The following table contains calculated lattice parameter a and density for 12 crystals with the antifluorite structure. The calculations were done with PBE in VASP 6.6.1. The mean atomic mass follows from the formula alone and is not a result of the calculations.

```
crystal  mean atomic mass (u)  a (Å)  density (g/cm³)
Sn2As                     104   7.07              5.9
Y2As                       84   6.82              5.3
Sc2Mo                      62   6.49              4.5
Ta2Tl                     189   6.49             13.7
In2Pt                     142   6.48             10.4
Hg2O                      139   6.11             12.1
Al2Pt                      83   5.94              7.9
Cd2C                       79   5.89              7.7
Mn2Ni                      56   5.68              6.1
Si2C                       23   5.36              2.9
Li2F                       11   5.36              1.4
Zn2N                       48   5.35              6.3
```

The smallest lattice parameter a in this set is that of Zn2N (5.35 Å), and the largest is that of Sn2As (7.07 Å). In general, the mean atomic mass is higher where the lattice parameter a is larger, though not in every case. For Y2As and In2Pt, the trend is reversed: Y2As has the larger lattice parameter a of the two (6.82 Å and 6.48 Å), but the mean atomic mass of Y2As (84 u) is lower than that of In2Pt (142 u). The lattice parameter a of Sc2Mo (6.49 Å) is close to that of In2Pt (6.48 Å), whereas the mean atomic mass is 62 u for Sc2Mo and 142 u for In2Pt.